Table of mean nearest-neighbour distance and work function for films with (001) faces that contain copper

Here I have collected mean nearest-neighbour distance and work function for 14 films with (001) faces that contain copper. All values were calculated with PBE, using VASP 6.6.1.

| crystal | crystal structure | film | mean nearest-neighbour distance (Å) | work function (eV) |
|---|---|---|---|---|
| FeNiCuO3(001) | – | 13 Å, Cu at the surface | 2.0569 | 4.636 |
| TiNiCu2(001) | – | 12 Å, Ni at the surface | 2.4760 | 4.622 |
| Cu(001) | fcc | 9.1 Å | 2.5377 | 4.484 |
| Cu4PbSb(001) | – | 12 Å, Pb at the surface | 2.6185 | 3.945 |
| AlCu2(001) | – | 11 Å, Al at the surface | 2.5676 | 4.466 |
| In2Ni2CuSb2(001) | – | 10 Å, Cu at the surface | 2.6115 | 4.404 |
| Cu2As(001) | P4/nmm | 17.8 Å | 2.5275 | 4.746 |
| Cu2Pt3(001) | – | 10 Å, Cu at the surface | 2.6416 | 4.335 |
| AlCo2Cu2(001) | I4/mmm | 21.9 Å | 2.4612 | 4.460 |
| Co3Cu2(001) | Immm | 6.3 Å | 2.4568 | 4.454 |
| Cu2Ru(001) | I4/mmm | 5.8 Å | 2.5629 | 4.650 |
| Cu2Sb(001) | P4/nmm | 6.2 Å | 2.6246 | 4.751 |
| Mg2ZnCuO4(001) | – | 9 Å, Cu at the surface | 2.1172 | 4.809 |
| Sr2CuO3(001) | Immm | 19.1 Å | 2.1584 | 2.245 |

Of all entries, Mg2ZnCuO4(001) shows the largest work function (4.809 eV) and Sr2CuO3(001) the smallest (2.245 eV). Mean nearest-neighbour distance and work function do not appear to be connected in any clear way here. Averaged over the 3 crystals that contain oxygen, the work function is 3.897 eV. For the rest it is 4.483 eV.